### Band gaps of crystals that contain oxygen

Listed below are the band gaps of 8 crystals that contain oxygen, as calculated with mBJ in VASP. Before these calculations, the crystal structures had been relaxed with r2SCAN. The mean atomic mass is not a result of the calculations. It follows directly from the chemical formula.

\begin{tabular}{lrr}
\hline
crystal & band gap (eV) & mean atomic mass (u) \\
\hline
MnH4Cl2O2 (C2/m) & 3.704 & 18.0 \\
Sc2TaNbO8 (C2) & 3.369 & 41.0 \\
Sr2ZrO4 (I4/mmm) & 4.152 & 47.2 \\
AlGa2Ag3O6 (C2/m) & 1.908 & 48.8 \\
LuNbO4 (P2/c) & 4.195 & 55.3 \\
Hf3SiO8 (Cmmm) & 4.638 & 57.6 \\
TaInO4 (P2/c) & 5.224 & 60.0 \\
Ba3SnO (Pm-3m) & 0.000 & 109.3 \\
\hline
\end{tabular}

As far as this table goes, band gap does not follow mean atomic mass in any clear way.